A look at lattice parameter c and band gap in crystals of space group P422 that contain oxygen

What follows are the calculated lattice parameter c and band gap of 9 crystals of space group P422 that contain oxygen. The method was PBEsol, and the program was VASP 6.6.1.

```
crystal	c (Å)	band gap (eV)
ZrHfV2O8	4.81	0.0
HfTi2VO8	4.80	0.0
HfTi2NbO8	4.84	0.0
HfTi2GeO8	4.82	0.5
V2BiSbO8	4.79	0.7
Na4SrCaV8O24	4.98	2.9
ZrHfSn2O8	5.03	2.9
ZrHfTi2O8	4.86	2.9
ZrHfGe2O8	4.69	3.7
```

The lattice parameter c is largest for ZrHfSn2O8 (5.03 Å) and smallest for ZrHfGe2O8 (4.69 Å). The lattice parameter c and the band gap do not follow each other in any obvious way. A calculation does not prove that a crystal can be made. Some of the crystals here exist only on paper.